The heat capacity at 300 K and density of states near the Fermi level of crystals that contain zinc

Calculations with PBEsol in Quantum ESPRESSO yield the heat capacity at 300 K and density of states near the Fermi level for 11 crystals that contain zinc. These values make up the table.

<table>
<tr><th>crystal</th><th>structure</th><th>isobaric heat capacity at 300 K (J/(K·mol of atoms))</th><th>DOS within 0.2 eV of the Fermi level (states/eV per atom)</th></tr>
<tr><td>BaZn2Si2</td><td>I4/mmm</td><td>23.9</td><td>0.19</td></tr>
<tr><td>Zn2AgAu</td><td>Heusler</td><td>25.7</td><td>0.23</td></tr>
<tr><td>ZnCu</td><td>CsCl type</td><td>24.8</td><td>0.24</td></tr>
<tr><td>NaZn2</td><td>cubic Laves</td><td>25.5</td><td>0.31</td></tr>
<tr><td>ZrZnCu2</td><td>Heusler</td><td>24.5</td><td>0.33</td></tr>
<tr><td>HfZnAu2</td><td>Heusler</td><td>25.3</td><td>0.40</td></tr>
<tr><td>VZn3</td><td>Cu3Au type</td><td>24.1</td><td>0.46</td></tr>
<tr><td>HfZn3</td><td>Cu3Au type</td><td>24.9</td><td>0.59</td></tr>
<tr><td>ScZn</td><td>CsCl type</td><td>24.6</td><td>0.96</td></tr>
<tr><td>LaZn</td><td>CsCl type</td><td>25.5</td><td>1.01</td></tr>
<tr><td>YZn</td><td>CsCl type</td><td>25.3</td><td>1.14</td></tr>
</table>

Of all crystals in the table, Zn2AgAu has the highest heat capacity at 300 K, at 25.7 J/(K·mol of atoms). The lowest heat capacity at 300 K belongs to BaZn2Si2, at 23.9 J/(K·mol of atoms). No clear trend links the density of states near the Fermi level to the heat capacity at 300 K here. Down the group, the heat capacity at 300 K increases without interruption: ScZn 24.6 J/(K·mol of atoms), YZn 25.3 J/(K·mol of atoms), LaZn 25.5 J/(K·mol of atoms).